In the table, 9 crystals of space group I4mm are given with their formation energy, elastic constant C11 and minimum direct gap, which were obtained from PBEsol calculations in the unnamed code.

| crystal | formation energy (eV/atom) | C11 (GPa) | minimum direct gap (eV) |
|---|---|---|---|
| BaTa2Al2Pb3O12 | -2.476 | 345.82 | 1.679 |
| LaBiTeO2 | -1.979 | 151.71 | 1.251 |
| BaSrCa2Sb2O | -1.703 | 90.44 | 0.531 |
| Sr2Ca2BiSbO | -1.657 | 94.57 | 0.800 |
| YScInN3 | -1.188 | 345.09 | 0.586 |
| KNa2CuO2 | -1.111 | 75.32 | 1.890 |
| KNa2AuO2 | -1.068 | 72.66 | 2.288 |
| KNa2AgO2 | -0.998 | 69.68 | 2.274 |
| Na2TlAgO2 | -0.812 | 79.57 | 1.157 |

When the crystals are compared by elastic constant C11, those with the higher values are mostly found to have a lower formation energy. This does not hold for every pair. YScInN3 has a higher elastic constant C11 than BaSrCa2Sb2O (345.09 GPa against 90.44 GPa), but a higher formation energy (-1.188 eV/atom against -1.703 eV/atom). The elastic constant C11 of BaTa2Al2Pb3O12, 345.82 GPa, is the highest value in the table. At the other end, 69.68 GPa is obtained for KNa2AgO2. No steady trend in elastic constant C11 is found down the group in the series KNa2CuO2 75.32 GPa, KNa2AgO2 69.68 GPa, KNa2AuO2 72.66 GPa. Averaged over the 4 crystals that contain sodium, the elastic constant C11 is 74.31 GPa. For the remaining crystals, the average is 205.53 GPa.